### Computed ionisation energy, minimum direct gap and electron affinity for single layers

The table lists the calculated ionisation energy, minimum direct gap and electron affinity of 11 single layers, obtained at the HSE06 level with VASP. All crystal structures had been relaxed beforehand using r2SCAN+D3(BJ).

```
crystal	ionisation energy (eV)	minimum direct gap (eV)	electron affinity (eV)
ZrSn3Se8	6.62	1.0	5.67
Sb2Te3	5.25	1.2	4.18
Sb2Se3	5.76	1.2	4.75
TiSn3SeS7	7.04	1.3	5.71
ZrHf2TiS8	6.81	1.6	5.23
InTe	5.83	2.3	3.61
GaSe	6.31	3.1	3.30
ZrNCl	7.33	3.2	4.42
CdCl2	8.92	5.4	3.49
MgAl2H8	8.71	6.2	2.69
CaMg2Cl6	9.18	7.1	2.08
```

The highest ionisation energy belonged to CaMg2Cl6 (9.18 eV), the lowest to Sb2Te3 (5.25 eV). Broadly, the crystals with the larger minimum direct gaps were also those with the higher ionisation energies. The tendency did not hold for GaSe and TiSn3SeS7. Although GaSe had the larger minimum direct gap, 3.1 eV against 1.3 eV, its ionisation energy was lower (6.31 eV against 7.04 eV). A similar departure appeared when InTe was set beside ZrSn3Se8. Although the minimum direct gap of InTe was larger, at 2.3 eV to 1.0 eV, its ionisation energy was lower, at 5.83 eV against 6.62 eV. Among the 3 crystals that contain chlorine, the ionisation energy averaged 8.48 eV, against 6.54 eV among the rest.